**How crystals that contain aluminium compare: degree of spin polarisation near the Fermi level and net spin moment per atom**

We calculated the degree of spin polarisation near the Fermi level and net spin moment per atom of 14 crystals that contain aluminium. The method was WC, and the program was FLEUR. The results fill the table below. The atom positions and cell shapes come from an earlier relaxation with PBE.

| crystal | structure | degree of spin polarisation (%) | net moment per atom (μB) |
|---|---|---|---|
| ErAl2 | cubic Laves | 90.1 | 0.81 |
| HfCr2AlN4 | P2/m | 78.9 | 0.63 |
| AlCo2Cu | P4/mmm | 72.8 | 0.32 |
| AlCo2Cu2 | I4/mmm | 62.9 | 0.27 |
| Al2CoNiRu | I4mm | 51.3 | 0.46 |
| AlCoAg | P3m1 | 46.0 | 0.35 |
| MnAl | P4/mmm | 39.2 | 1.16 |
| Al2CoRh | P4/mmm | 26.8 | 0.05 |
| MnAl3Ni4 | Im-3m | 24.0 | 0.49 |
| La2AlCo2As | P4mm | 23.0 | 0.15 |
| Al4CoNi2Ru | R-3m | 10.4 | 0.14 |
| TiAl2Ni | I4/mmm | 8.7 | 0.20 |
| Al3Co2Ni | P-3m1 | 8.1 | 0.16 |
| Al2CoNi2Ge | P4mm | 5.3 | 0.09 |

MnAl has the largest net spin moment per atom in the table, at 1.16 μB. Al2CoRh has the smallest, at 0.05 μB. Sort the crystals by degree of spin polarisation near the Fermi level, and the net spin moment per atom mostly climbs along with it. AlCo2Cu and MnAl go against the trend. The degree of spin polarisation near the Fermi level is 72.8 % for AlCo2Cu and 39.2 % for MnAl. But the net spin moment per atom is 0.32 μB for AlCo2Cu and 1.16 μB for MnAl, so it is smaller for AlCo2Cu. The 9 crystals that contain cobalt have a mean net spin moment per atom of 0.22 μB. The others average 0.66 μB.